## Density and volume per atom of crystals with the antifluorite structure

Calculated density and volume per atom for 9 crystals with the antifluorite structure (PBE, VASP). Mean atomic mass comes straight from the formula, not from the calculations.

| crystal | mean atomic mass (u) | density (g/cm³) | volume per atom (Å³) |
|---|---|---|---|
| Cs2Be | 91.6 | 2.4 | 62.2 |
| Y2Zr | 89.7 | 4.4 | 34.0 |
| Mg2Sn | 55.8 | 3.5 | 26.3 |
| In2Pt | 141.6 | 10.4 | 22.6 |
| Cu2Cl | 54.2 | 5.2 | 17.4 |
| Hf2C | 123.0 | 13.2 | 15.5 |
| Be2Ge | 30.2 | 3.9 | 12.9 |
| Be2Si | 15.4 | 2.1 | 12.3 |
| Be2C | 10.0 | 2.5 | 6.8 |

Range of volume per atom: from 6.8 Å³ for Be2C up to 62.2 Å³ for Cs2Be. There is a general tendency here for a higher mean atomic mass to go with a larger volume per atom. Hf2C goes against this: its mean atomic mass is higher than that of Mg2Sn (123.0 u against 55.8 u), yet its volume per atom of 15.5 Å³ is smaller than the 26.3 Å³ of Mg2Sn. In2Pt and Cs2Be also go against the trend. In2Pt has the higher mean atomic mass (141.6 u against 91.6 u), yet its volume per atom is smaller (22.6 Å³ against 62.2 Å³). Replacing one element by the next one down its group raises the volume per atom each time: Be2C 6.8 Å³, Be2Si 12.3 Å³, Be2Ge 12.9 Å³.